We calculated the change in volume per atom, maximum gap near the Fermi level and distance to the site's neighbours of 8 point defects in crystals that contain zinc with PBE in GPAW. The results are collected in the table below.

```
crystal	crystal structure	defect	change in volume (%)	max. gap near the Fermi level (eV)	mean distance to neighbours (Å)
Zn2TeSe	P3m1	I-doped, cell of 36 atoms	3.076	0.398	2.92
ZnSe	I-4m2	I-doped, −1% biaxial strain in the (001) plane, cell of 32 atoms	2.620	1.095	2.83
MgZn3Te4	Amm2	25% Sb, −0.75% biaxial strain in the (001) plane	1.015	0.541	2.69
ZnTe	zinc blende	Bi-doped, cell of 32 atoms	0.426	0.873	2.68
Zn6SeS5	P3m1	5% Cl	1.619	1.288	2.59
ZnS	P3m1	4.17% Cl	1.747	1.686	2.59
MgZn2CdS4	R3m	Ga-doped, cell of 32 atoms	1.461	1.243	2.48
ZnCd3S4	P-43m	Al-doped, cell of 32 atoms	1.135	1.212	2.31
```

When the crystals are compared by distance to the site's neighbours, those with a larger distance to the site's neighbours mostly have a smaller maximum gap near the Fermi level. The tendency does not hold for ZnS with 4.17% Cl and Al-doped ZnCd3S4. For ZnS with 4.17% Cl, the distance to the site's neighbours is 2.59 Å and the maximum gap near the Fermi level is 1.686 eV. For Al-doped ZnCd3S4, they are 2.31 Å and 1.212 eV. So ZnS with 4.17% Cl has the larger distance to the site's neighbours but the larger maximum gap near the Fermi level.

I-doped Zn2TeSe has the largest distance to the site's neighbours, 2.92 Å. Al-doped ZnCd3S4 has the smallest, 2.31 Å. Split the table in two groups. The 4 crystals that contain sulfur have a mean distance to the site's neighbours of 2.49 Å, and all others have a mean of 2.78 Å.